Computed mean nearest-neighbour distance and density for crystals that contain titanium

Take 11 crystals that contain titanium. Their mean nearest-neighbour distance and density, as listed below, were obtained from PET-OMAD-S+D3(BJ) calculations in UPET. Keep in mind that the mean atomic mass is not computed. It is fixed by the formula.

```
crystal,structure,mean nearest-neighbour distance (Å),density (g/cm³),mean atomic mass (u)
MgTiO3,R-3,1.889,4.00,24.03
TiO2,Pbca,1.866,4.22,26.62
CaTiO3,cubic perovskite,2.065,4.07,27.19
Li2La2Ti3O10,I4/mmm,1.968,5.26,35.02
Sr2ZrTiO6,Amm2,2.051,5.31,41.03
CdTiO3,R-3,1.937,6.02,41.65
CaTi2PbO6,P4mm,1.995,6.27,43.90
Zr2HfTiO8,Cmm2,2.007,6.27,44.73
BaTiO3,C222_1,2.101,6.09,46.64
TiCu4S4,I-42m,2.245,4.95,47.81
HfTiPb2O6,I4mm,2.051,9.54,73.68
```

The mean atomic mass and the mean nearest-neighbour distance tend to move together. A higher mean atomic mass usually comes with a larger mean nearest-neighbour distance. There can be exceptions. Not every pair follows this. For CaTi2PbO6, the mean atomic mass is 43.90 u, above the 27.19 u of CaTiO3. But the mean nearest-neighbour distance of CaTi2PbO6 is 1.995 Å, which is smaller than the 2.065 Å of CaTiO3. Here is another exception. HfTiPb2O6 has the higher mean atomic mass, 73.68 u against 46.64 u for BaTiO3. Still, its mean nearest-neighbour distance is smaller: 2.051 Å against 2.101 Å. In the table, TiCu4S4 has the largest mean nearest-neighbour distance. That value is 2.245 Å. At the other end sits TiO2, with 1.866 Å.